### Calculated distance to the site's neighbours and change in volume per atom for iron-doped crystals

Calculated values of distance to the site's neighbours and change in volume per atom for 18 iron-doped crystals follow. Method: PBE, program: Quantum ESPRESSO 7.5.

```
crystal     crystal structure                                                              defect  mean distance to neighbours (Å)  change in volume (%)
HfTiH4                   R-3m                                          Fe-doped, cell of 24 atoms                            1.834                 -2.95
BaTiO3                    R3m                                          Fe-doped, cell of 35 atoms                            1.847                 -0.32
ZnCdO2                   P3m1                                          Fe-doped, cell of 36 atoms                            1.952                  0.34
SrTiO3       cubic perovskite                                          Fe-doped, cell of 40 atoms                            1.952                 -0.63
Mg3Zn2CdO6               P3m1                                          Fe-doped, cell of 36 atoms                            1.977                  0.09
GaInN2                     Cm                                          Fe-doped, cell of 36 atoms                            1.990                  0.13
BaZrO3       cubic perovskite                                          Fe-doped, cell of 40 atoms                            2.034                 -2.02
NiO                      R-3m  Fe-doped, −3% biaxial strain in the (0001) plane, cell of 28 atoms                            2.087                  0.79
VB2                    P6/mmm                                          Fe-doped, cell of 24 atoms                            2.293                 -0.17
BaPtSi                  P2_13                                          Fe-doped, cell of 24 atoms                            2.346                 -0.42
TaCo2             cubic Laves                                          Fe-doped, cell of 24 atoms                            2.362                  0.29
GaIn3As4                P-43m                                          Fe-doped, cell of 32 atoms                            2.444                 -0.46
MnNi3              Cu3Au type                                          Fe-doped, cell of 32 atoms                            2.505                 -0.02
CaMnBiAs               I4/mmm   Fe-doped, +3% biaxial strain in the (001) plane, cell of 40 atoms                            2.522                 -0.44
AlRh                CsCl type                                          Fe-doped, cell of 32 atoms                            2.537                 -0.81
TiNbRu2               Heusler                                          Fe-doped, cell of 32 atoms                            2.656                 -0.41
V2Mn                CdI2 type                                          Fe-doped, cell of 27 atoms                            2.689                 -0.16
AlPt3              Cu3Au type                                          Fe-doped, cell of 32 atoms                            2.762                 -0.06
```

Knowing the distance to the site's neighbours of an entry says little about its change in volume per atom in this table.